The mean nearest-neighbour distance, lattice parameter c, density and band gap given here for 14 crystals with the wurtzite structure were obtained by calculation, with TM as the method and VASP as the code.

| crystal | mean nearest-neighbour distance (Å) | c (Å) | density (g/cm³) | band gap (eV) |
|---|---|---|---|---|
| MgS | 2.4382 | 6.420 | 2.1 | 3.693 |
| MgO | 1.9721 | 4.995 | 2.8 | 3.409 |
| BeO | 1.6460 | 4.381 | 3.0 | 7.623 |
| BP | 1.9479 | 5.264 | 3.0 | 0.811 |
| SiC | 1.8782 | 5.036 | 3.2 | 2.141 |
| AlN | 1.8874 | 4.977 | 3.3 | 4.288 |
| MgTe | 2.7810 | 7.407 | 3.8 | 2.852 |
| ZnS | 2.3264 | 6.226 | 4.2 | 2.381 |
| AlSb | 2.6576 | 7.137 | 4.3 | 1.128 |
| GaN | 1.9515 | 5.182 | 6.1 | 1.885 |
| BSb | 2.2509 | 6.056 | 6.2 | 0.692 |
| HgS | 2.5616 | 6.821 | 7.4 | 0.000 |
| HgTe | 2.8258 | 7.566 | 7.8 | 0.000 |
| HgSe | 2.6679 | 7.121 | 7.9 | 0.000 |

Of the crystals in the table, HgTe has the largest mean nearest-neighbour distance, at 2.8258 Å, and BeO the smallest mean nearest-neighbour distance, at 1.6460 Å. For most pairs of crystals in the table, the one whose mean nearest-neighbour distance is larger also has the larger lattice parameter c.

Not every pair fits the tendency. The mean nearest-neighbour distance of MgO (1.9721 Å) is larger than that of BP (1.9479 Å), but the lattice parameter c of MgO, 4.995 Å, is smaller than the 5.264 Å found for BP. The series HgS 2.5616 Å, HgSe 2.6679 Å, HgTe 2.8258 Å differs in a single element that descends one group, and along it the mean nearest-neighbour distance goes up each time.